Calculated band gap and formation energy of crystals of space group P-42m that contain antimony

The table lists the band gap and formation energy of 9 crystals of space group P-42m that contain antimony, as calculated with r2SCAN in VASP. The mean atomic mass is derived from the formula of each crystal rather than calculated.

```
crystal	band gap (eV)	formation energy (eV/atom)	mean atomic mass (u)
NaLuRhSb	0.0	-0.498	105.66
Al2GaInSb4	0.6	-0.235	90.69
Al4Bi2SbAs	0.8	-0.183	90.32
In4SbAsP2	0.2	-0.305	89.74
Ga4Sb2AsP	0.4	-0.302	78.54
Ga4SbAsP2	0.6	-0.374	67.19
Mg3Sb2As2P2	0.0	-0.179	58.69
Al4SbAsP2	0.9	-0.538	45.82
Al4SbAsN2	0.0	-0.572	41.58
```

Between formation energy and band gap, no clear connection can be made out for these crystals. The mean band gap is 0.6 eV for the 4 crystals that contain aluminium and 0.2 eV for all others. When one element is replaced by the next one down its group, the band gap falls at each step: Al4SbAsP2 0.9 eV, Ga4SbAsP2 0.6 eV, In4SbAsP2 0.2 eV.

Whether every one of these crystals can actually be made is not shown by such calculations, and some are known only on paper.